Change in volume per atom and maximum gap near the Fermi level of point defects in crystals that contain selenium

The change in volume per atom and maximum gap near the Fermi level given here for 10 point defects in crystals that contain selenium were calculated, with rev-vdW-DF2 as the method and VASP 6.6.1 as the code.

```
crystal     crystal structure                                              defect  change in volume (%)  max. gap near the Fermi level (eV)
WMo3Te6Se2              P-6m2                          Br-doped, cell of 36 atoms                 0.189                                0.31
Zr2Se3S                  P3m1                          Br-doped, cell of 24 atoms                -0.114                                0.27
WMoSe4                   Pmma                           I-doped, cell of 24 atoms                 1.554                                0.57
Ga2TeSe                   R3m  14.3% Bi, −1.2% biaxial strain in the (0001) plane                -0.535                                0.33
WMoSe2S2                P-6m2                           P-doped, cell of 24 atoms                -0.873                                0.53
W2Se3S                   P3m1                                            16.7% As                -1.009                                0.52
GaSe                    P-6m2                                            6.25% Ir                -4.486                                0.36
MoSeS                   P-3m1                          Te-doped, cell of 36 atoms                 1.113                                0.59
ZrHf3Se5S3                 Cm                           I-doped, cell of 24 atoms                 1.528                                0.38
SnSeS                  P6_3mc                                            12.5% Cl                -0.134                                0.37
```

The largest maximum gap near the Fermi level belongs to Te-doped MoSeS, at 0.59 eV. The smallest belongs to Br-doped Zr2Se3S, at 0.27 eV. In this table, the maximum gap near the Fermi level and the change in volume per atom show no clear relation.